Data set: Poisson's ratio, density, Young's modulus and transverse speed of sound of crystals of three elements

This table lists the Poisson's ratio, density, Young's modulus and transverse speed of sound of 10 crystals of three elements. We calculate all values with PBEsol in GPAW 26.7.0.

```
crystal          structure  Poisson's ratio  density (g/cm³)  Young's modulus (GPa)  transverse speed of sound (km/s)
Cu4BrCl3             P-43m             0.42            4.683                     31                              1.52
AlCu2Ag              P-3m1             0.35            7.876                    118                              2.36
Li2PtH4             I4/mmm             0.30            5.484                     43                              1.73
WSiAs               P4/nmm             0.30           10.418                    221                              2.85
BaHfS3    cubic perovskite             0.27            5.630                    116                              2.85
Na4Br3Cl             Pm-3m             0.26            3.043                     32                              2.05
RbKS3               Cmc2_1             0.26            2.676                     26                              1.95
WMo2C3                  Cm             0.22           11.186                    657                              4.92
Mg4SeO3              Pm-3m             0.21            3.700                    189                              4.60
Ca3BiN               Pm-3m             0.17            4.988                    118                              3.19
```

The data show a tendency for the Young's modulus to follow the density, so crystals with a higher density mostly show a higher Young's modulus. Compare Li2PtH4 with Mg4SeO3: Li2PtH4 has a higher density (5.484 g/cm³ against 3.700 g/cm³), and still its Young's modulus is lower (43 GPa against 189 GPa).